We ran LAK calculations in VASP for 10 crystals of space group I4/mmm that contain nitrogen. The table shows the resulting density of states near the Fermi level, density and lattice parameter a. The column for mean atomic mass comes from the formula alone.

\begin{tabular}{lrrrr}
\hline
crystal & DOS within 0.2 eV of the Fermi level (states/eV per atom) & mean atomic mass (u) & density (g/cm³) & a (Å) \\
\hline
KN2 & 0.61 & 22.37 & 2.068 & 4.05 \\
Hf2Ti3C2N3 & 0.35 & 56.66 & 8.542 & 3.16 \\
Hf3Ti2N5 & 0.39 & 70.12 & 10.505 & 3.15 \\
TaNb2N3 & 0.42 & 68.13 & 10.195 & 3.14 \\
HfCr2N3 & 0.24 & 54.08 & 8.654 & 3.10 \\
HfTi2N3 & 0.38 & 52.71 & 8.282 & 3.10 \\
Ti2Nb3N5 & 0.43 & 44.45 & 6.984 & 3.09 \\
Ti2NbN3 & 0.44 & 38.44 & 6.238 & 3.07 \\
Ti2WN3 & 0.50 & 53.60 & 8.902 & 3.05 \\
Ti2MoN3 & 0.52 & 38.95 & 6.462 & 3.05 \\
\hline
\end{tabular}

A higher mean atomic mass mostly goes with a lower density of states near the Fermi level here. An example against the trend: Hf3Ti2N5 has a mean atomic mass of 70.12 u, HfCr2N3 one of 54.08 u. The density of states near the Fermi level of Hf3Ti2N5 is 0.39 states/eV per atom, which is higher than 0.24 states/eV per atom for HfCr2N3. HfCr2N3 has a mean atomic mass of 54.08 u and Ti2WN3 one of 53.60 u. Their density of states near the Fermi level values, 0.24 states/eV per atom and 0.50 states/eV per atom, lie well apart. 4 crystals in the table contain hafnium. Their mean density of states near the Fermi level is 0.34 states/eV per atom, compared with 0.49 states/eV per atom for the remaining ones. The highest density of states near the Fermi level in the table belongs to KN2, at 0.61 states/eV per atom. The lowest belongs to HfCr2N3, at 0.24 states/eV per atom.